## Computed density and band gap for a set of crystals of space group Cc

Calculated values of the density and band gap are presented for 13 crystals of space group Cc. The calculations were carried out with VASP 6.6.1 at the PBE level.

| crystal | density (g/cm³) | band gap (eV) |
|---|---|---|
| GeCO4 | 3.2 | 3.50 |
| Mg2SiGeO6 | 3.5 | 3.45 |
| YMg2VO6 | 3.7 | 2.21 |
| Mg2GeSnO6 | 4.2 | 1.97 |
| ZrSi2N4 | 4.4 | 1.78 |
| GaIn2P3 | 4.4 | 0.78 |
| Hg4GeS6 | 6.4 | 0.35 |
| GaIn2N3 | 6.5 | 0.18 |
| Si5GeSb8 | 4.6 | 0.00 |
| ZrHfSi3 | 7.1 | 0.00 |
| NbInBi | 9.6 | 0.00 |
| NbAlBi | 8.2 | 0.00 |
| GaIn2As3 | 5.3 | 0.00 |

A larger band gap is, for the most part, accompanied by a lower density. GaIn2N3 and Si5GeSb8 run counter to this tendency. The band gap of GaIn2N3 (0.18 eV) exceeds that of Si5GeSb8 (0.00 eV), whereas the density of GaIn2N3 (6.5 g/cm³) is higher than that of Si5GeSb8 (4.6 g/cm³). Averaged over the 4 crystals that contain oxygen, the density is 3.7 g/cm³. For the other crystals the mean is 6.3 g/cm³.

As is usual for PBE, the computed volumes are slightly too large and the densities correspondingly slightly too low.